## Shear modulus, bulk modulus, elastic constant C44 and elastic constant C33 for a set of crystals of space group P-6m2

Here we present shear modulus, bulk modulus, elastic constant C44 and elastic constant C33 for 13 crystals of space group P-6m2, all calculated with PET-OMat-S in UPET 0.3.1.

```
crystal,shear modulus (GPa),bulk modulus (GPa),C44 (GPa),C33 (GPa)
Ta4VN5,212.13,331.36,175.1,754.7
TiNb3N4,196.69,297.63,174.3,710.4
ZrNi6Si4,77.90,183.29,93.8,281.9
Cu6PtRh,51.52,166.95,43.4,270.6
VCo2MoSb4,57.29,124.02,95.9,202.7
ScV2BrN2,90.81,116.74,62.5,366.4
GaFe6Sn,56.40,115.12,51.0,234.3
GaCu6Sn,40.29,113.29,49.4,182.6
ScCrInC,59.99,94.24,53.8,189.2
Ti2PI,59.83,86.08,69.3,169.5
Cu2SnSb,25.57,74.49,33.1,113.8
Fe2TeSe,16.51,59.73,13.1,59.6
Na2LiCuS2,23.77,39.82,17.1,39.7
```

- Crystals with a higher bulk modulus tend to have a higher elastic constant C33 as well.
- An exception appears for Cu6PtRh and ScV2BrN2, where Cu6PtRh has the higher bulk modulus (166.95 GPa against 116.74 GPa) but a lower elastic constant C33 (270.6 GPa against 366.4 GPa).
- The mean bulk modulus comes to 248.58 GPa across the 3 crystals that contain nitrogen, and to 105.70 GPa across the others.
- Among these crystals, Ta4VN5 has the highest bulk modulus (331.36 GPa) and Na2LiCuS2 the lowest (39.82 GPa).